## Computed density and formation energy of crystals that contain nickel

We calculated the density and formation energy of 17 crystals that contain nickel. The method was PBEsol, and the program was VASP. The results are in the table. We did not calculate the mean atomic mass. We read it off the chemical formula.

```
crystal      structure  mean atomic mass (u)  density (g/cm³)  formation energy (eV/atom)
CaHfNi10        P6/mmm                    67            8.851                      -0.190
Al6Ni3PtRh2       Pmm2                    62            8.045                      -0.836
NiCu7             C2/m                    63            9.340                       0.000
MnFe2Ni5Pt4       Pmmm                   103           13.806                      -0.195
Sc2V2NiAu       P4/mmm                    75            7.832                      -0.147
Hf3TiNi4Si4      P-43m                    78            8.461                      -0.838
NiPtRh2           P3m1                   115           14.337                       0.057
CoNiPt4Ru2        R-3m                   138           16.448                       0.292
NiSi         NiAs type                    43            5.789                      -0.486
NiCu2Ag3Sn2         Pm                    93            9.802                       0.016
CoNiPd2Ge2       P-6m2                    79           10.206                      -0.342
Ni2Cu2Ir          R-3m                    87           12.344                       0.043
Ti5NiSi3Ge3       Imm2                    50            5.634                      -0.446
NiPtGe              Pm                   109           13.307                      -0.367
NiCuPdSn         F-43m                    87           10.179                      -0.167
Fe5Ni2Pt3       P4/mmm                    98           13.119                      -0.109
CoNi4Si10         C2/m                    38            4.953                      -0.499
```

Of all the crystals, CoNiPt4Ru2 reached the highest density: 16.448 g/cm³. CoNi4Si10 had the lowest density: 4.953 g/cm³. A higher density generally went with a higher mean atomic mass. This was a tendency, not a strict rule. Compare NiCu7 with Sc2V2NiAu. The density of NiCu7 was 9.340 g/cm³, that of Sc2V2NiAu was 7.832 g/cm³. The mean atomic mass came to 63 u and 75 u. So the mean atomic mass of NiCu7 was lower, against the tendency. Why was Sc2V2NiAu less dense than NiCu7 despite its heavier atoms? Its atoms took up more room, 15.81 Å³ against 11.19 Å³. Density is mean atomic mass divided by volume per atom, so the volume settled it. CoNiPd2Ge2 and NiCu2Ag3Sn2 also broke the trend. The density of CoNiPd2Ge2 was 10.206 g/cm³, and that of NiCu2Ag3Sn2 was 9.802 g/cm³. So CoNiPd2Ge2 had the higher density. Even so, its mean atomic mass of 79 u was lower than the 93 u of NiCu2Ag3Sn2. More room per atom made NiCu2Ag3Sn2 the less dense crystal. Its volume per atom was 15.81 Å³, against 12.90 Å³ for CoNiPd2Ge2. The heavier atoms of NiCu2Ag3Sn2 did not outweigh this. Density is mean atomic mass over volume per atom. The 4 crystals that contain silicon had a mean density of 6.209 g/cm³. The others averaged 11.355 g/cm³.